# Crystals of space group R-3: elastic constant C44 and maximum zone-centre phonon frequency without LO shift

This table lists the elastic constant C44 and maximum zone-centre phonon frequency without LO shift of 11 crystals of space group R-3, which I calculated with PET-OMAD-S in UPET.

```
crystal    C44 (GPa)  max. phonon at Γ, no LO shift (cm⁻¹)
InCu6AuS4          0                                 259.3
LiBi6Se8          10                                 213.2
AlInS3            28                                 375.5
MgGeS3            29                                 366.7
MgTiS3            32                                 351.1
MgSiS3            39                                 465.3
MgSnO3            71                                 609.8
TiNbAl10          85                                 359.8
TaNbAl10          99                                 369.1
MgSiO3           103                                 774.0
NbAl10W          104                                 386.3
```

Of all the crystals here, NbAl10W has the highest elastic constant C44 (104 GPa) and InCu6AuS4 the lowest elastic constant C44 (0 GPa). On the whole, a higher elastic constant C44 goes with a higher maximum zone-centre phonon frequency without LO shift in this table. This does not hold for TiNbAl10 and AlInS3: TiNbAl10 has the higher elastic constant C44 of the two, 85 GPa against 28 GPa, and still the lower maximum zone-centre phonon frequency without LO shift, 359.8 cm⁻¹ against 375.5 cm⁻¹.